## Calculated volume per atom, density and formation energy of crystals that contain rubidium

This table gives calculated values of volume per atom, density and formation energy for 14 crystals that contain rubidium. The calculations were done with PET-MAD-S 1.6 in UPET. Bear in mind that the mean atomic mass needs no calculation of this kind, since it comes straight from the formula.

```
crystal             volume per atom (Å³)  mean atomic mass (u)  density (g/cm³)  formation energy (eV/atom)
CsRbBr2 (R-3m)                      45.2                 94.55              3.5                       -2.11
Rb2PtSi2 (P-3m1)                    41.3                 84.44              3.4                       -0.07
Rb5AgSe3 (P-62m)                    40.8                 85.79              3.5                       -1.00
Rb2SI3Br3 (R3m)                     36.2                 91.49              4.2                       -0.94
RbHfAgTe3 (P2_1/m)                  32.9                125.77              6.4                       -0.94
Rb2KAu3Sb2 (R-3m)                   32.7                130.56              6.6                       -0.53
Rb2Pd3Se4 (Fddd)                    27.3                 89.56              5.4                       -0.84
RbNa2S3 (Amm2)                      26.8                 37.94              2.3                       -1.02
Rb2HgBiF6 (Fm-3m)                   21.7                 69.45              5.3                       -2.38
Rb2TlWF6 (Fm-3m)                    20.0                 67.31              5.6                       -2.33
RbCu3S2 (C2/m)                      18.6                 56.70              5.1                       -0.60
Rb2CuBiF6 (P4/mmm)                  18.3                 55.75              5.1                       -2.41
RbC2N3 (Pbcm)                       18.0                 25.25              2.3                       -0.19
RbAlF4 (P4/mbm)                     13.7                 31.41              3.8                       -3.67
```

- Broadly speaking, where the volume per atom is larger, the mean atomic mass is higher as well.
- Compared with Rb2KAu3Sb2, Rb2PtSi2 has the larger volume per atom (41.3 Å³ against 32.7 Å³), yet its mean atomic mass of 84.44 u is lower than the 130.56 u of Rb2KAu3Sb2.
- The largest volume per atom in this table is that of CsRbBr2, 45.2 Å³, while the smallest is that of RbAlF4, 13.7 Å³.
- The mean volume per atom is 18.4 Å³ for the 4 crystals that contain fluorine, and 32.0 Å³ for those that do not.